Computed minimum direct gaps for crystals that contain oxygen

This report covers 10 crystals that contain oxygen. Their minimum direct gaps were obtained from PBE0 calculations carried out in the unnamed plane-wave code and are given in the following table. Before the present calculations, PBEsol had been used to relax the crystal structures. The mean atomic mass is given by the composition and is therefore independent of the calculations reported here.

| crystal | structure | mean atomic mass (u) | minimum direct gap (eV) |
|---|---|---|---|
| Mg2TiO4 | P-3m1 | 23 | 6.819 |
| KScZr2O6 | Amm2 | 36 | 6.400 |
| LaYAl2O6 | I-42m | 38 | 5.946 |
| Li2NbBiO6 | R-3 | 41 | 3.886 |
| Y2O3 | P-3m1 | 45 | 6.919 |
| AlBiO3 | R3c | 57 | 4.977 |
| Sb2O3 | P-3m1 | 58 | 2.053 |
| Sr3Bi2O8 | R-3m | 62 | 3.398 |
| LuYO3 | R3c | 62 | 6.795 |
| ZrHf3O8 | Amm2 | 63 | 6.959 |

No clear relation between minimum direct gap and mean atomic mass is apparent in this table.

Whether every one of these crystals can be prepared is not shown by calculations of this kind, and some exist only on paper.